### Calculated transverse speed of sound, shear modulus, Poisson's ratio and formation energy of crystals of space group Cm

For 11 crystals of space group Cm, the transverse speed of sound, shear modulus, Poisson's ratio and formation energy were calculated with MACE-MPA-0 using MACE 0.3.16. The results are collected in the following table.

| crystal | transverse speed of sound (km/s) | shear modulus (GPa) | Poisson's ratio | formation energy (eV/atom) |
|---|---|---|---|---|
| Sc2SiGeO7 | 4.022 | 59.84 | 0.322 | -3.017 |
| MgZn5O6 | 2.860 | 40.90 | 0.357 | -1.772 |
| ZrHf2Ti3N6 | 3.904 | 130.89 | 0.284 | -1.759 |
| Y2Al3GaN6 | 3.636 | 57.60 | 0.324 | -1.194 |
| Nb5Se3S | 2.615 | 49.98 | 0.324 | -0.750 |
| TaCrWAsP2 | 3.172 | 104.27 | 0.262 | -0.391 |
| Sn4Se5S3 | 2.020 | 20.65 | 0.249 | -0.371 |
| Al5CoPt | 2.514 | 40.23 | 0.347 | -0.370 |
| NiPd7B4 | 2.305 | 48.90 | 0.372 | -0.230 |
| Al6Sb5As | 2.513 | 25.75 | 0.297 | -0.204 |
| SiGePb | 1.614 | 16.06 | 0.345 | 0.252 |

In general, the transverse speed of sound is lower where the formation energy is higher, with some exceptions. Not every pair follows the trend, however. Y2Al3GaN6 has a higher formation energy than MgZn5O6, with -1.194 eV/atom compared with -1.772 eV/atom, but its transverse speed of sound of 3.636 km/s is higher than the 2.860 km/s of MgZn5O6. MgZn5O6 and ZrHf2Ti3N6 differ little in formation energy, with -1.772 eV/atom and -1.759 eV/atom respectively, but considerably in transverse speed of sound, with 2.860 km/s and 3.904 km/s.